### Calculated transverse speed of sound, Young's modulus, maximum zone-centre phonon frequency without LO shift and longitudinal speed of sound of crystals that contain gallium

For 10 crystals that contain gallium, the transverse speed of sound, Young's modulus, maximum zone-centre phonon frequency without LO shift and longitudinal speed of sound come from calculations with GFN1-xTB in tblite. The table collects them.

```json
[
  {"crystal": "Al6GaAs6N", "structure": "Cm", "transverse speed of sound (km/s)": 2.683, "Young's modulus (GPa)": 76.99, "max. phonon at Γ, no LO shift (cm⁻¹)": 495.01, "longitudinal speed of sound (km/s)": 5.074},
  {"crystal": "Al2GaAsP2", "structure": "I-4m2", "transverse speed of sound (km/s)": 3.241, "Young's modulus (GPa)": 89.16, "max. phonon at Γ, no LO shift (cm⁻¹)": 399.74, "longitudinal speed of sound (km/s)": 5.887},
  {"crystal": "Ga5In3P8", "structure": "P3m1", "transverse speed of sound (km/s)": 2.856, "Young's modulus (GPa)": 87.39, "max. phonon at Γ, no LO shift (cm⁻¹)": 379.00, "longitudinal speed of sound (km/s)": 5.303},
  {"crystal": "GaIn2P3", "structure": "P3m1", "transverse speed of sound (km/s)": 2.604, "Young's modulus (GPa)": 77.85, "max. phonon at Γ, no LO shift (cm⁻¹)": 356.43, "longitudinal speed of sound (km/s)": 5.012},
  {"crystal": "GaIn4AsP4", "structure": "Imm2", "transverse speed of sound (km/s)": 2.285, "Young's modulus (GPa)": 65.45, "max. phonon at Γ, no LO shift (cm⁻¹)": 356.42, "longitudinal speed of sound (km/s)": 4.601},
  {"crystal": "AlGa5SbAs5", "structure": "Pm", "transverse speed of sound (km/s)": 2.324, "Young's modulus (GPa)": 69.39, "max. phonon at Γ, no LO shift (cm⁻¹)": 345.14, "longitudinal speed of sound (km/s)": 4.352},
  {"crystal": "GaInP2", "structure": "R3m", "transverse speed of sound (km/s)": 2.769, "Young's modulus (GPa)": 84.63, "max. phonon at Γ, no LO shift (cm⁻¹)": 343.43, "longitudinal speed of sound (km/s)": 5.185},
  {"crystal": "Al3Ga4As7", "structure": "P1", "transverse speed of sound (km/s)": 2.516, "Young's modulus (GPa)": 74.85, "max. phonon at Γ, no LO shift (cm⁻¹)": 334.22, "longitudinal speed of sound (km/s)": 4.667},
  {"crystal": "AlGa2As3", "structure": "P3m1", "transverse speed of sound (km/s)": 2.460, "Young's modulus (GPa)": 72.74, "max. phonon at Γ, no LO shift (cm⁻¹)": 328.61, "longitudinal speed of sound (km/s)": 4.514},
  {"crystal": "Ga5SbAs3P", "structure": "Cm", "transverse speed of sound (km/s)": 2.459, "Young's modulus (GPa)": 76.10, "max. phonon at Γ, no LO shift (cm⁻¹)": 299.00, "longitudinal speed of sound (km/s)": 4.471}
]
```

Crystals with a higher maximum zone-centre phonon frequency without LO shift mostly have a higher longitudinal speed of sound as well. Compare Al6GaAs6N with Ga5In3P8. The maximum zone-centre phonon frequency without LO shift is 495.01 cm⁻¹ for Al6GaAs6N and 379.00 cm⁻¹ for Ga5In3P8. The longitudinal speed of sound is 5.074 km/s for Al6GaAs6N and 5.303 km/s for Ga5In3P8, so it is lower for the crystal with the higher maximum zone-centre phonon frequency without LO shift. At the top of the range in maximum zone-centre phonon frequency without LO shift is Al6GaAs6N, with 495.01 cm⁻¹. At the bottom is Ga5SbAs3P, with 299.00 cm⁻¹.

Not every crystal here is known to exist. Some are only hypothetical, and the calculations cannot tell which can be made.